## Formation energies of crystals that contain nickel

Ran 16 crystals that contain nickel in CP2K with PBE. The table lists the resulting formation energies. Mean atomic mass was taken from the chemical formula. No calculation involved.

| crystal | formation energy (eV/atom) | mean atomic mass (u) |
|---|---|---|
| Al8Ni2CuAgPt4 (Imm2) | -0.664 | 80.31 |
| SrNi2As2 (I4/mmm) | -0.626 | 70.97 |
| NiRuSi2 (Pmc2_1) | -0.573 | 53.98 |
| TiNiSi2 (Pmn2_1) | -0.536 | 40.68 |
| Ni3RuSi2 (P-3m1) | -0.463 | 55.55 |
| VNiRu2Si2 (Pmc2_1) | -0.461 | 61.32 |
| TiNiPd2Si4 (Pm) | -0.427 | 53.97 |
| Ni4PtSi3 (R3) | -0.419 | 64.26 |
| NiRuSiGe (Pm) | -0.415 | 65.12 |
| CoNiPt2Si8 (R3m) | -0.371 | 61.04 |
| GaNi2 (P6_3/mmc) | -0.320 | 62.37 |
| NiSi (Cmmm) | -0.242 | 43.39 |
| FeNiB (Fmmm) | -0.234 | 41.78 |
| Ni3Cu3P4Cl4 (Imm2) | -0.171 | 45.17 |
| NiTe (NiAs type) | -0.121 | 93.15 |
| InNiCuAg (P4/mmm) | 0.058 | 86.23 |

Formation energy runs from -0.664 eV/atom for Al8Ni2CuAgPt4 up to 0.058 eV/atom for InNiCuAg. Sorting by mean atomic mass says little about formation energy here.